**Table of crystals of space group I4_1md with their maximum atomic spin moment and formation energy**

Below you'll find maximum atomic spin moment and formation energy for 8 crystals of space group I4_1md. These are calculated values (PBEsol, run in GPAW 26.7.0). The mean atomic mass column comes straight from the formula, not from the calculations.

```
crystal  mean atomic mass (u)  max. spin moment of an atom (μB)  formation energy (eV/atom)
VGeO4                   31.26                              0.97                       -2.03
MnCr2O4                 31.85                              4.10                       -1.82
NbVO4                   34.64                              1.57                       -2.56
V2SeO2                  42.57                              1.11                       -1.46
HfVO4                   48.90                              0.97                       -2.87
CeAlSi                  65.06                              0.64                       -0.57
CeAlGe                  79.91                              0.69                       -0.58
CeAlSn                  95.27                              0.79                       -0.42
```

MnCr2O4 has the largest maximum atomic spin moment in the table (4.10 μB), and CeAlSi has the smallest maximum atomic spin moment (0.64 μB). Broadly, the crystals with a higher mean atomic mass are the ones with a smaller maximum atomic spin moment, though there are exceptions. A case that breaks the pattern is NbVO4. Its mean atomic mass is higher than that of VGeO4 (34.64 u vs. 31.26 u), and still its maximum atomic spin moment is larger, 1.57 μB against 0.97 μB for VGeO4.